# Computed minimum optical phonon frequency, formation energy and maximum zone-centre phonon frequency without LO shift across crystals that contain gallium

The minimum optical phonon frequency, formation energy and maximum zone-centre phonon frequency without LO shift of 10 crystals that contain gallium were computed in Quantum ESPRESSO 7.5 at the PBEsol level and are listed here.

| crystal | structure | min. optical phonon at Γ (cm⁻¹) | formation energy (eV/atom) | max. phonon at Γ, no LO shift (cm⁻¹) |
|---|---|---|---|---|
| ScAl2GaO6 | P-3m1 | 114.3 | −2.9043 | 752.89 |
| ScGaCu2O4 | P-3m1 | 50.5 | −1.8816 | 748.77 |
| GaInO3 | R3c | 133.8 | −1.7786 | 634.60 |
| YGaN2 | I4_1/amd | −239.9 | −0.9323 | 631.85 |
| Al2GaInN4 | P3m1 | 83.2 | −0.8339 | 800.73 |
| ZrGaAu | half-Heusler | 166.4 | −0.5912 | 196.85 |
| Al2GaP3 | I-4m2 | 106.8 | −0.5165 | 448.72 |
| Ga2AsP | P3m1 | 63.1 | −0.3408 | 350.66 |
| TiGa2Ag | P4/mmm | 110.9 | −0.3338 | 252.75 |
| GaTlAsP | Pmm2 | 47.0 | −0.0486 | 312.49 |

Of all entries, GaTlAsP reaches the highest formation energy (−0.0486 eV/atom) and ScAl2GaO6 the lowest (−2.9043 eV/atom). In most pairs, the crystal with the higher maximum zone-centre phonon frequency without LO shift has the lower formation energy. The tendency fails for Al2GaInN4 and ScGaCu2O4. Although Al2GaInN4 has the higher maximum zone-centre phonon frequency without LO shift, 800.73 cm⁻¹ against 748.77 cm⁻¹, its formation energy of −0.8339 eV/atom is higher than the −1.8816 eV/atom of ScGaCu2O4. The 3 crystals that contain oxygen have a mean formation energy of −2.1882 eV/atom, the others one of −0.5139 eV/atom.

Negative values in the phonon table denote imaginary frequencies. They show that the structure is not stable in this form. Not all of these crystals are necessarily makeable, and calculations like these cannot tell. Some exist only on paper.